In the following table, 11 crystals with the rock-salt structure are compared by their lattice parameter a and density, as calculated with CHGNet 0.3.0 in the chgnet package. Values of the mean atomic mass come from the chemical formula alone and are not outputs of the calculations.

```
crystal,a (Å),mean atomic mass (u),density (g/cm³)
CrN,4.1593,33.00,6.1
CuO,4.2327,39.77,7.0
ZrC,4.7200,51.62,6.5
YS,5.5458,60.48,4.7
YAs,5.8288,81.91,5.5
InAs,5.7397,94.87,6.7
HfC,4.6502,95.25,12.6
PbS,6.0115,119.63,7.3
SnTe,6.4163,123.16,6.2
PbSe,6.2176,143.09,7.9
PbTe,6.5746,167.40,7.8
```

As a rule, though with some exceptions, the mean atomic mass is higher for crystals whose lattice parameter a is larger. Compared with HfC, YS has a larger lattice parameter a (5.5458 Å versus 4.6502 Å) but a lower mean atomic mass (60.48 u versus 95.25 u), contrary to the general pattern.